### Crystals with the Heusler structure: shear modulus and lattice parameter a

We calculated shear modulus and lattice parameter a for 12 crystals with the Heusler structure with SevenNet-l3i5, using SevenNet, and put the results in the table below. Just to be clear, the mean atomic mass comes from the formula, not from the calculations.

```
crystal  mean atomic mass (u)  shear modulus (GPa)   a (Å)
Fe2CoNi                 57.33                51.08  5.5609
VAlFe2                  47.40                54.40  5.7077
TiAlRu2                 69.25                48.05  6.0962
Ni2WSn                 104.98                40.15  6.1000
AlRu2Mo                 81.27                63.54  6.1205
MgNi2Sn                 65.10                22.04  6.1586
FeRu2Pb                116.30                36.91  6.2835
NbAgRu2                100.73                36.04  6.3537
MgScCu2                 49.09                31.43  6.3581
Ta2IrW                 184.49                41.84  6.4263
NaLi2Sb                 39.66                 9.97  6.8424
ErYCu2                  95.81                24.88  6.9120
```

Crystals with a larger lattice parameter a mostly have a lower shear modulus. One exception is Ta2IrW against MgNi2Sn: Ta2IrW has the larger lattice parameter a (6.4263 Å versus 6.1586 Å), but its shear modulus is higher, 41.84 GPa versus 22.04 GPa. If you split off the 3 crystals that contain aluminium, their average shear modulus is 55.33 GPa, compared with 32.70 GPa for the others. With lattice parameter a at 6.1205 Å and 6.1586 Å, AlRu2Mo and MgNi2Sn are practically twins there, but not in shear modulus, where they have 63.54 GPa and 22.04 GPa. Of all the crystals listed, AlRu2Mo comes out with the highest shear modulus, 63.54 GPa, while NaLi2Sb has the lowest, 9.97 GPa.